Using SIESTA with PBEsol, I calculated the effective electron mass and band gap of 6 crystals that contain indium, and these are the values. The geometries used here had been relaxed with HSE06 in advance. The mean atomic mass is not a calculated result but follows from the formula.

<table>
<tr><th>crystal</th><th>mean atomic mass (u)</th><th>electron mass (mₑ)</th><th>band gap (eV)</th></tr>
<tr><td>GaInCu2S4 (I-42m)</td><td>55.0</td><td>0.10</td><td>0.399</td></tr>
<tr><td>Sc2In2P3F3 (C2)</td><td>46.9</td><td>0.25</td><td>0.445</td></tr>
<tr><td>InAg2BS4 (I-4)</td><td>58.7</td><td>0.18</td><td>1.147</td></tr>
<tr><td>InCuO2 (R-3m)</td><td>52.6</td><td>0.46</td><td>0.366</td></tr>
<tr><td>ScInS2 (P6_3/mmc)</td><td>56.0</td><td>0.39</td><td>0.403</td></tr>
<tr><td>Na4InBH8Cl2O8 (P-4m2)</td><td>17.7</td><td>0.51</td><td>3.494</td></tr>
</table>

The effective electron mass and the band gap do not appear to be related in any clear way here. The largest band gap I found is that of Na4InBH8Cl2O8 (3.494 eV). The smallest band gap is that of InCuO2 (0.366 eV).

These calculations do not show whether all of these crystals can be made, and some of them exist only on paper.